# Calculated values: band gap, density and mean nearest-neighbour distance of crystals that contain lead

The table below lists band gap, density and mean nearest-neighbour distance for 7 crystals that contain lead, calculated with WC in SIESTA.

```
crystal           structure  band gap (eV)  density (g/cm³)  mean nearest-neighbour distance (Å)
Si11Pb                 P3m1          0.000            3.297                               2.3836
Li2MgPb            P6_3/mmc          0.000            4.457                               2.8627
Sr3PbO4               Pm-3m          1.602            6.506                               2.5733
Sr2HfPbO6              I4/m          2.043            7.705                               2.1753
SrPbO2               P4/mmm          0.248            7.875                               2.5729
TiSnPb2O6              Amm2          2.025            8.466                               2.0646
SnPbO3     cubic perovskite          0.809            8.980                               2.2222
```

As mean nearest-neighbour distance goes up, band gap mostly goes down: entries with a larger mean nearest-neighbour distance usually show a smaller band gap. The tendency breaks for Sr3PbO4 and Si11Pb. Although the mean nearest-neighbour distance of Sr3PbO4 (2.5733 Å) is larger than that of Si11Pb (2.3836 Å), the band gap of Sr3PbO4 (1.602 eV) is larger than that of Si11Pb (0.000 eV). With WC, band gaps are usually smaller than the measured values.